# Calculated maximum atomic spin moment and density of states near the Fermi level for crystals of space group I4/mmm

The following table gives the maximum atomic spin moment and density of states near the Fermi level for 10 crystals of space group I4/mmm. These values come from vdW-DF-C09 calculations carried out in SIESTA 5.4.2. The geometries entering these calculations had been relaxed with PBEsol. The column of mean atomic mass is determined by the formula, not by the calculations.

```
crystal,max. spin moment of an atom (μB),mean atomic mass (u),DOS within 0.2 eV of the Fermi level (states/eV per atom)
Ni3Cu4,0.406,61.47,0.9
Ni2Cu2Ir,0.507,87.34,1.4
Ni2Cu2Ru,0.509,69.11,1.3
Ni2Cu2Rh,0.517,69.48,1.4
BaMn2P2,1.379,61.83,0.7
Co4Ni3,1.595,58.83,1.1
MnFe4,2.225,55.66,1.0
Fe4Co,2.545,56.46,0.7
Fe4Ni,2.611,56.41,1.2
MnNi2Cu2,2.709,59.88,1.2
```

- The maximum atomic spin moment is largest for MnNi2Cu2 (2.709 μB) and smallest for Ni3Cu4 (0.406 μB).
- Where the maximum atomic spin moment is larger, the mean atomic mass is usually lower.
- Ni2Cu2Rh departs from this trend. Its maximum atomic spin moment is larger than that of Ni3Cu4 (0.517 μB against 0.406 μB), yet its mean atomic mass is higher (69.48 u against 61.47 u).
- The maximum atomic spin moment of Ni2Cu2Ir (0.507 μB) is close to that of Ni2Cu2Ru (0.509 μB), whereas their mean atomic mass differs clearly, 87.34 u compared with 69.11 u.
- Crystals that contain iron, 3 in number, have a mean maximum atomic spin moment of 2.460 μB, whereas the others have one of 1.089 μB.